Calculated maximum zone-centre phonon frequency without LO shift and Fermi velocity for crystals that contain vanadium

The following 13 crystals that contain vanadium were calculated with HSE06. The program was the unnamed code. The table shows their maximum zone-centre phonon frequency without LO shift and Fermi velocity.

```
crystal,structure,"max. phonon at Γ, no LO shift (cm⁻¹)",mean Fermi velocity (×10⁵ m/s)
Nb2V,I4/mmm,203.61,4.631
VPt,Pmma,253.14,4.168
V3W,Fm-3m,281.79,5.566
NbVMo2,F-43m,291.09,7.014
VMo3,Fm-3m,293.18,8.130
VRuGe,P-6m2,298.40,5.774
VGa,Cmcm,323.86,4.405
VS,NiAs type,406.99,4.477
NbVN2,P3m1,680.82,4.216
V2GaC,R-3m,726.99,4.464
V2AlC,R-3m,732.20,3.209
TiVC2,R-3m,775.03,5.425
VB,Cmcm,789.71,4.827
```

The Fermi velocity reaches its maximum for VMo3 and its minimum for V2AlC. The two values are 8.130 ×10⁵ m/s and 3.209 ×10⁵ m/s. In this table, the maximum zone-centre phonon frequency without LO shift and the Fermi velocity show no clear relation. The crystals VMo3 and VRuGe have almost equal maximum zone-centre phonon frequency without LO shift (293.18 cm⁻¹ and 298.40 cm⁻¹). Yet their Fermi velocity is clearly different (8.130 ×10⁵ m/s and 5.774 ×10⁵ m/s).